## Crystals that contain tantalum: minimum optical phonon frequency and maximum zone-centre phonon frequency without LO shift

Using PET-OMat-S as implemented in UPET, we obtain the minimum optical phonon frequency and maximum zone-centre phonon frequency without LO shift of 9 crystals that contain tantalum, shown in the table.

| crystal | structure | min. optical phonon at Γ (cm⁻¹) | max. phonon at Γ, no LO shift (cm⁻¹) |
|---|---|---|---|
| TaSi6C7 | R3m | 64 | 876.23 |
| Ta2RuN3 | P-6 | −128 | 717.15 |
| TiTa2Nb3C6 | Pm | 102 | 652.25 |
| Ta2Nb3CN4 | Amm2 | 100 | 640.14 |
| TaRu2N3 | P-6m2 | −182 | 570.17 |
| Hf2TaWN2 | P4mm | 69 | 491.71 |
| HfTaAl4Co6 | Pmm2 | 102 | 349.01 |
| TaWSe8 | P422 | 26 | 222.83 |
| Ta5Ag3 | C2/m | −27 | 188.01 |

Although the minimum optical phonon frequency of Ta2Nb3CN4 (100 cm⁻¹) is close to that of HfTaAl4Co6 (102 cm⁻¹), the two differ clearly in maximum zone-centre phonon frequency without LO shift, with 640.14 cm⁻¹ and 349.01 cm⁻¹. No consistent trend links the minimum optical phonon frequency to the maximum zone-centre phonon frequency without LO shift among the crystals listed. Crystals that contain carbon, 3 in number, reach a mean minimum optical phonon frequency of 89 cm⁻¹, while the others reach −23 cm⁻¹. Negative entries in the table denote imaginary phonon frequencies, which show that the structure is not stable in this form.